Below are formation energy, density of states near the Fermi level and volume per atom of 9 crystals that contain palladium. All values were calculated with optB88-vdW in CP2K.

```
crystal    structure  formation energy (eV/atom)  DOS within 0.2 eV of the Fermi level (states/eV per atom)  volume per atom (Å³)
PdPtSi2       P2_1/m                     -0.4846                                                      0.254                 15.52
Pd2SiGe         Pmma                     -0.3008                                                      0.239                 15.83
PdRuGe2       Pmc2_1                     -0.2423                                                      0.202                 16.21
AuPdSi2         Cmcm                      0.0446                                                      0.389                 16.70
PdGe            Pnma                     -0.3755                                                      0.263                 17.13
PdGe       NiAs type                     -0.3039                                                      0.428                 17.78
NaPdSi2         Cmcm                     -0.1474                                                      0.442                 18.65
Nb2PdS6         C2/m                     -1.0239                                                      0.165                 19.82
PdPtTe2S2         Pm                     -0.3804                                                      0.215                 22.32
```

Of all entries, PdPtTe2S2 has the largest volume per atom, 22.32 Å³, and PdPtSi2 the smallest volume per atom, 15.52 Å³. Here formation energy says little about volume per atom.

The 4 crystals that contain silicon have a mean volume per atom of 16.68 Å³, the rest 18.65 Å³. For PdGe (Pnma) and PdPtTe2S2, formation energy nearly matches (-0.3755 eV/atom vs -0.3804 eV/atom), but volume per atom does not (17.13 Å³ vs 22.32 Å³).